**Crystals that contain praseodymium, with calculated density and volume per atom**

The data cover 18 crystals that contain praseodymium. Their density and volume per atom were computed in VASP 6.6.1 at the PBE level. The mean atomic mass was taken from the formula, not from the calculations.

```
crystal     structure  mean atomic mass (u)  density (g/cm³)  volume per atom (Å³)
PrInBr4        I4/mmm                    96              4.1                 39.11
PrYSe3            R3m                    93              4.4                 35.35
Pr4Hg             R3m                   153              7.1                 35.56
PrCuAs2          I4mm                    89              6.7                 21.92
Pr4Hg           P-3m1                   153              7.3                 34.53
NaPr               Cm                    82              3.8                 35.73
PrAu2As3         P4mm                   127              9.1                 23.15
PrYSe3             P1                    93              4.3                 36.21
Pr4O            Pm-3m                   116              7.0                 27.66
PrB       zinc blende                    76              5.5                 22.82
PrAlF          P4/nmm                    62              5.5                 18.82
Pr2B             Cmmm                    98              6.4                 25.21
Cs3Pr      Cu3Au type                   135              2.9                 76.14
KPrI4          P6/mmm                   115              3.6                 52.37
RbPrSn             P1                   115              5.1                 37.15
Cs3Pr           Fm-3m                   135              2.9                 77.19
LiPr3N2         P-3m1                    76              5.3                 23.84
PrRh3H           P4mm                    90             10.3                 14.47
```

A larger volume per atom tends to go with a lower density. The rule does not hold for every pair. Pr4Hg (P-3m1) and PrAlF form an exception. The volume per atom of Pr4Hg (P-3m1) is 34.53 Å³, against 18.82 Å³ for PrAlF. The density of Pr4Hg (P-3m1) is 7.3 g/cm³, which is higher than the 5.5 g/cm³ of PrAlF.

Density is mean atomic mass over volume per atom. Pr4Hg (P-3m1) has more volume per atom than PrAlF. Its mean atomic mass is higher, at 153 u against 62 u. This outweighs the volume, so Pr4Hg (P-3m1) is denser. Another exception is the pair of Pr4Hg (R3m) and LiPr3N2. Pr4Hg (R3m) has the larger volume per atom, with 35.56 Å³ against 23.84 Å³. Yet the density of Pr4Hg (R3m) is higher, with 7.1 g/cm³ against 5.3 g/cm³. The denser crystal is Pr4Hg (R3m), although its volume per atom is larger than that of LiPr3N2. The reason is the mean atomic mass. It is 153 u for Pr4Hg (R3m) and 76 u for LiPr3N2. Measured volumes are usually slightly smaller than those from PBE. The calculated densities are thus slightly too low.